# Band gaps for crystals that contain zinc

The table holds calculated band gaps. It covers 9 crystals that contain zinc. The method is RPBE+U, and the program is VASP 6.6.1. Before these calculations, all structures had been relaxed with PBE. The mean atomic mass follows directly from the formula of each crystal.

```
crystal              band gap (eV)  mean atomic mass (u)
MgZnO2 (P3m1)                 2.15                 30.42
Cs2ZnMoF6 (Fm-3m)             0.00                 54.11
ZnSnO2 (P3m1)                 0.60                 54.02
ZnAlTlO4 (R3m)                1.04                 51.53
Zn3Se2S (P6_3mc)              1.86                 64.36
ZnS (R3m)                     2.69                 48.72
ZnHgO2 (P3m1)                 0.00                 74.49
Mg3Zn4CdO8 (Pm)               1.62                 35.93
Zn3Al2GaTl3O12 (Cm)           0.91                 53.57
```

Crystals with a higher mean atomic mass mostly have a smaller band gap. Zn3Se2S and Zn3Al2GaTl3O12 are one exception to this. The mean atomic mass of Zn3Se2S is higher (64.36 u against 53.57 u). Its band gap is larger (1.86 eV against 0.91 eV).